For 10 point defects in crystals that contain iridium, the defect formation energy, maximum atomic spin moment, outward shift of the neighbours and maximum shift of a host atom were calculated with PBEsol using the unnamed plane-wave code, and the values are given below.

```
crystal,crystal structure,defect,defect formation energy (eV),max. spin moment of an atom (μB),mean outward shift of neighbours (Å),max. shift of a host atom (Å)
Co3Ir,P-6m2,"Co-on-Ir antisite, cell of 36 atoms",-0.2,1.7,0.0,0.03
Mn2PdIr,C2/m,"Mn vacancy, cell of 31 atoms",1.5,3.2,0.0,0.06
TaCo2Ir,P4/mmm,"Co-on-Ta antisite, cell of 32 atoms",2.7,2.0,0.0,0.06
Al4CoCu2Ir,Cmm2,"Co-on-Al antisite (site 2 of 3), cell of 32 atoms",2.1,1.8,0.0,0.06
Ga3Co2Ir,P4/mmm,"Ga vacancy (next to 8 Co and 6 Ga), cell of 23 atoms",2.1,0.0,0.0,0.10
TaCo4Ir,F-43m,"Co vacancy, cell of 23 atoms",1.2,1.4,-0.1,0.13
Na2IrO3,C2/m,"O vacancy (site 2 of 2), cell of 35 atoms",3.4,0.4,0.0,0.19
CoIrSiGe,P2_1,"Si vacancy, cell of 31 atoms",1.8,0.5,0.0,0.21
K4IrO4,I4/m,"O vacancy, cell of 35 atoms",3.6,1.0,0.4,0.54
NbIr2BiS8,–,"Ir vacancy (site 2 of 2), sheet, cell of 35 atoms",3.9,0.1,0.1,0.62
```

A tendency is seen for the maximum atomic spin moment to fall as the maximum shift of a host atom rises: a larger maximum shift of a host atom mostly goes with a smaller maximum atomic spin moment. One exception is given by the O vacancy in K4IrO4, whose maximum shift of a host atom (0.54 Å) is larger than that of the Ga vacancy in Ga3Co2Ir (0.10 Å) while its maximum atomic spin moment (1.0 μB) is larger than that of the Ga vacancy in Ga3Co2Ir (0.0 μB). The largest maximum atomic spin moment in the table is found for the Mn vacancy in Mn2PdIr (3.2 μB), the smallest for the Ga vacancy in Ga3Co2Ir (0.0 μB). All defects are neutral. Their energies are given for atoms exchanged with the pure elements.